We look at 10 films that contain phosphorus in this table. The columns hold the mean nearest-neighbour distance and surface energy. Every value was calculated with UPET 0.3.1 using PET-OMat-S+D3(BJ).

| crystal | crystal structure | film | mean nearest-neighbour distance (Å) | surface energy (J/m²) |
|---|---|---|---|---|
| AlBPN(11-20) | P3m1 | 6.3 Å | 1.697 | 1.7 |
| Al2PN(11-20) | R3m | 5.2 Å | 1.970 | 1.1 |
| ZnGeP2(110) | I-42d | 5.8 Å | 2.308 | 1.0 |
| Al2Ga2InP5(11-20) | R3m | 5.9 Å | 2.361 | 1.0 |
| GaIn2P3(100) | I-4m2 | 8.1 Å | 2.452 | 0.8 |
| In2PN(100) | Pmn2_1 | 3.8 Å | 2.197 | 0.8 |
| La2ZnP2Te(11-20) | P-6m2 | 6.9 Å | 2.590 | 0.8 |
| In4AsP2N(11-20) | R3m | 6.1 Å | 2.405 | 0.7 |
| Al3InSb2P2(010) | Cm | 4.2 Å | 2.421 | 0.7 |
| In2SbP(11-20) | P3m1 | 8.9 Å | 2.617 | 0.5 |

A rough rule holds in this set. A larger mean nearest-neighbour distance tends to come with a lower surface energy. Treat it as a tendency only. Here is a case that breaks the rule. La2ZnP2Te(11-20) has a mean nearest-neighbour distance of 2.590 Å, In4AsP2N(11-20) one of 2.405 Å. So the mean nearest-neighbour distance is larger for La2ZnP2Te(11-20). Its surface energy is 0.8 J/m², though, and that is higher than 0.7 J/m² for In4AsP2N(11-20).